The table below lists the product of resistivity and mean free path, Drude plasma energy and volume per atom of 6 elemental crystals. All values were calculated with AM05 in Quantum ESPRESSO.

| crystal | resistivity × mean free path (×10⁻¹⁶ Ω m²) | Drude plasma energy (eV) | volume per atom (Å³) |
|---|---|---|---|
| La | 7.47 | 5.75 | 34.56 |
| Y | 10.43 | 4.30 | 31.21 |
| Al | 4.99 | 12.49 | 16.08 |
| Pt | 3.42 | 8.98 | 14.93 |
| Pd | 4.06 | 7.47 | 14.57 |
| Ir | 3.64 | 10.83 | 13.97 |

The largest volume per atom in the table belongs to La, at 34.56 Å³. At the other end, Ir has the smallest volume per atom, at 13.97 Å³. There is a general tendency for a larger volume per atom to go with a larger product of resistivity and mean free path. Do not expect it to hold for every pair. The trend does not hold for La compared with Y. Although La has the larger volume per atom, 34.56 Å³ against 31.21 Å³, its product of resistivity and mean free path of 7.47 ×10⁻¹⁶ Ω m² is smaller than the 10.43 ×10⁻¹⁶ Ω m² of Y.